We calculated the volume per atom, density of states near the Fermi level and formation energy for 14 crystals of space group P-6m2 that contain germanium using r2SCAN in the unnamed code, and the results are gathered in the table. The mean atomic mass column is derived from the formula and is not a computed property.

| crystal | volume per atom (Å³) | DOS within 0.2 eV of the Fermi level (states/eV per atom) | formation energy (eV/atom) | mean atomic mass (u) |
|---|---|---|---|---|
| Ta2GeSn | 27.0 | 0.8 | 1.25 | 138 |
| Ti4InGeC2 | 14.2 | 0.4 | −0.87 | 50 |
| LaAlGe | 23.7 | 0.2 | −0.79 | 80 |
| Ni2Pd2SiGe | 13.0 | 0.5 | −0.26 | 72 |
| Pd2Ru2SiGe | 13.9 | 0.7 | −0.15 | 86 |
| Ir4SiGe | 14.0 | 0.5 | −0.14 | 145 |
| Pd4SiGe | 14.5 | 0.4 | −0.43 | 88 |
| Ni4SiGe | 11.1 | 0.6 | −0.34 | 56 |
| SrAlGe | 25.5 | 0.4 | −0.56 | 62 |
| Pd2Ir2SiGe | 14.1 | 0.5 | −0.15 | 116 |
| TaRuGe | 15.3 | 0.5 | −0.36 | 118 |
| Co4SiGe | 10.8 | 0.8 | −0.04 | 56 |
| Pd2Pt2SiGe | 14.6 | 0.5 | −0.31 | 117 |
| In2CdGeO6 | 13.0 | 0.1 | −1.49 | 51 |

The density of states near the Fermi level mostly follows the formation energy. Crystals whose formation energy is higher generally show a higher density of states near the Fermi level. The trend does not hold for Ir4SiGe compared with Ni4SiGe. Although Ir4SiGe has the higher formation energy, −0.14 eV/atom against −0.34 eV/atom, its density of states near the Fermi level of 0.5 states/eV per atom is lower than the 0.6 states/eV per atom of Ni4SiGe. The formation energy spans a range from −1.49 eV/atom for In2CdGeO6 up to 1.25 eV/atom for Ta2GeSn, which mark the lowest and highest values in the set.